For 10 crystals of space group Amm2, the table gives volume per atom and density. Everything in it was computed with PBEsol in CP2K 2026.2. The mean atomic mass doesn't come out of the calculations at all. It is fixed by the formula.

| crystal | volume per atom (Å³) | density (g/cm³) | mean atomic mass (u) |
|---|---|---|---|
| Si6GeSn | 22.38 | 3.337 | 45.0 |
| RbNbO3 | 13.72 | 5.479 | 45.3 |
| Nb4Cr4CN3 | 11.02 | 7.959 | 52.8 |
| HfTiPb2O6 | 13.28 | 9.213 | 73.7 |
| Ag2BrF | 18.96 | 6.888 | 78.7 |
| Ta3CN2 | 11.41 | 14.140 | 97.1 |
| Ag2IBr | 26.52 | 6.615 | 105.6 |
| ScVPt2 | 15.75 | 12.809 | 121.5 |
| ScNbPt2 | 16.94 | 12.943 | 132.0 |
| ScTaPt2 | 16.84 | 15.191 | 154.0 |

ScTaPt2 has the highest density in the table (15.191 g/cm³), and Si6GeSn has the lowest density (3.337 g/cm³). As a rule, a higher mean atomic mass goes along with a higher density in this table, though it doesn't hold for every pair. One exception is Ag2IBr compared with HfTiPb2O6: the mean atomic mass of Ag2IBr is higher (105.6 u against 73.7 u), but its density is lower, at 6.615 g/cm³ against 9.213 g/cm³. Ag2IBr has the heavier atoms but is still the less dense of the two, because they take up more room: 26.52 Å³ per atom against 13.28 Å³ for HfTiPb2O6. Density is mean atomic mass over volume per atom, so that accounts for it fully.